Calculations with PET-OMat-S+D3(BJ) in UPET 0.3.1 provide the density and mean nearest-neighbour distance of 11 crystals of four elements, which are set out in the table below. Whereas the other quantities were calculated, the mean atomic mass is obtained directly from the formula of each crystal.

| crystal | mean atomic mass (u) | density (g/cm³) | mean nearest-neighbour distance (Å) |
|---|---|---|---|
| GeSn3Se6S2 (P-3m1) | 80.6 | 5.6 | 2.661 |
| LiMg6CrO8 (P4/mmm) | 20.8 | 3.7 | 2.033 |
| In6TeSe4S (Cm) | 97.0 | 6.1 | 2.682 |
| YSc2GaN4 (I-4m2) | 38.1 | 5.4 | 2.229 |
| ScAlCu2O4 (C2/m) | 32.9 | 4.8 | 1.884 |
| ZnAgPS4 (I-4) | 47.5 | 3.7 | 2.163 |
| BiSbTe2Se (Pm) | 133.0 | 7.1 | 2.961 |
| GaSb3Te4Se2 (Pm) | 110.3 | 6.5 | 2.853 |
| ScAlGa2N4 (Pm) | 33.4 | 4.7 | 1.935 |
| Hf2SnSe3S3 (Cm) | 89.9 | 6.4 | 2.592 |
| AlGaSbAs (Pmm2) | 73.3 | 4.7 | 2.526 |

The density and the mean atomic mass broadly move together in this set, so that crystals with a higher density mostly show a higher mean atomic mass as well. ScAlCu2O4 runs against this tendency: its density of 4.8 g/cm³ is higher than that of ZnAgPS4 (3.7 g/cm³), yet its mean atomic mass, 32.9 u, is lower than the 47.5 u found for ZnAgPS4.

The volume per atom of ZnAgPS4, 21.46 Å³, exceeds that of ScAlCu2O4, 11.34 Å³, by enough to make ZnAgPS4 the less dense crystal, even though its atoms are heavier on average. The 5 crystals that contain selenium have a mean density of 6.3 g/cm³, while the remaining ones have a mean of 4.5 g/cm³.